Calculated change in volume per atom and distance to the site's neighbours of point defects in crystals that contain selenium

Below are 9 point defects in crystals that contain selenium with their change in volume per atom and distance to the site's neighbours, all calculated with CHGNet 0.3.0+D3(BJ) using the chgnet package.

| crystal | crystal structure | defect | change in volume (%) | mean distance to neighbours (Å) |
|---|---|---|---|---|
| ZrSe2 | CdI2 type | 5.56% Sb | −3.288 | 3.05 |
| Hf5Se8S2 | P3m1 | 4.17% Sb | −0.616 | 2.97 |
| Mo2Se3S | P3m1 | As-doped, cell of 24 atoms | −0.384 | 2.51 |
| Sn4Se5S3 | Cm | P-doped, cell of 24 atoms | 0.008 | 2.59 |
| WMoSe4 | P-6m2 | As-doped, cell of 24 atoms | −0.152 | 2.54 |
| ZrHfSeS3 | P3m1 | Bi-doped, cell of 24 atoms | −0.509 | 2.91 |
| WSeS | P-3m1 | 12.5% P | −0.712 | 2.44 |
| Sb2TeSe2 | R3m | 25% Bi | −1.607 | 2.94 |
| Gd2SeO2 | P-3m1 | 16.7% F | 0.031 | 2.41 |

The largest distance to the site's neighbours belongs to ZrSe2 with 5.56% Sb, at 3.05 Å, and the smallest distance to the site's neighbours to Gd2SeO2 with 16.7% F, at 2.41 Å. As a tendency, the distance to the site's neighbours is smaller where the change in volume per atom is larger. P-doped Sn4Se5S3 and WSeS with 12.5% P go against it. Although the change in volume per atom of P-doped Sn4Se5S3 (0.008 %) is larger than that of WSeS with 12.5% P (−0.712 %), its distance to the site's neighbours (2.59 Å) is larger than the 2.44 Å of WSeS with 12.5% P.